Maximum atomic spin moment, distance to the site's neighbours and density of states near the Fermi level across point defects in crystals that contain cobalt

The table lists the maximum atomic spin moment, distance to the site's neighbours and density of states near the Fermi level of 10 point defects in crystals that contain cobalt, which we calculate with r2SCAN in VASP 6.6.1.

```json
[
  {"crystal": "CaCo2As2", "crystal structure": "I4/mmm", "defect": "Cu-doped, cell of 25 atoms", "max. spin moment of an atom (μB)": 1.1, "mean distance to neighbours (Å)": 2.43, "DOS within 0.4 eV of the Fermi level (states/eV per atom)": 0.47},
  {"crystal": "FeCo2Si", "crystal structure": "Heusler", "defect": "Ru-doped, cell of 32 atoms", "max. spin moment of an atom (μB)": 3.1, "mean distance to neighbours (Å)": 2.47, "DOS within 0.4 eV of the Fermi level (states/eV per atom)": 0.33},
  {"crystal": "Co3Si", "crystal structure": "P6_3/mmc", "defect": "Ga-doped, cell of 24 atoms", "max. spin moment of an atom (μB)": 1.4, "mean distance to neighbours (Å)": 2.50, "DOS within 0.4 eV of the Fermi level (states/eV per atom)": 0.94},
  {"crystal": "Al3CoCuIr", "crystal structure": "P4mm", "defect": "Si-doped, cell of 24 atoms", "max. spin moment of an atom (μB)": 0.8, "mean distance to neighbours (Å)": 2.51, "DOS within 0.4 eV of the Fermi level (states/eV per atom)": 0.21},
  {"crystal": "FeCo", "crystal structure": "CsCl type", "defect": "Rh-doped, cell of 32 atoms", "max. spin moment of an atom (μB)": 3.1, "mean distance to neighbours (Å)": 2.52, "DOS within 0.4 eV of the Fermi level (states/eV per atom)": 0.49},
  {"crystal": "Co2Ir", "crystal structure": "P-3m1", "defect": "25% Ni, −0.8% biaxial strain in the (0001) plane", "max. spin moment of an atom (μB)": 1.9, "mean distance to neighbours (Å)": 2.57, "DOS within 0.4 eV of the Fermi level (states/eV per atom)": 0.93},
  {"crystal": "Co", "crystal structure": "fcc", "defect": "6.25% Hf", "max. spin moment of an atom (μB)": 2.0, "mean distance to neighbours (Å)": 2.60, "DOS within 0.4 eV of the Fermi level (states/eV per atom)": 0.74},
  {"crystal": "TaAlCo2", "crystal structure": "Heusler", "defect": "Sn-doped, cell of 32 atoms", "max. spin moment of an atom (μB)": 1.2, "mean distance to neighbours (Å)": 2.63, "DOS within 0.4 eV of the Fermi level (states/eV per atom)": 0.18},
  {"crystal": "CoNiPt", "crystal structure": "P3m1", "defect": "25% Pd", "max. spin moment of an atom (μB)": 2.1, "mean distance to neighbours (Å)": 2.66, "DOS within 0.4 eV of the Fermi level (states/eV per atom)": 0.90},
  {"crystal": "ZrCo2Si2", "crystal structure": "I4/mmm", "defect": "V-doped, cell of 25 atoms", "max. spin moment of an atom (μB)": 2.0, "mean distance to neighbours (Å)": 2.94, "DOS within 0.4 eV of the Fermi level (states/eV per atom)": 0.51}
]
```

Knowing the distance to the site's neighbours of a crystal here says little about its maximum atomic spin moment. Ga-doped Co3Si and Rh-doped FeCo have nearly the same distance to the site's neighbours (2.50 Å and 2.52 Å), but their maximum atomic spin moment differs clearly (1.4 μB against 3.1 μB).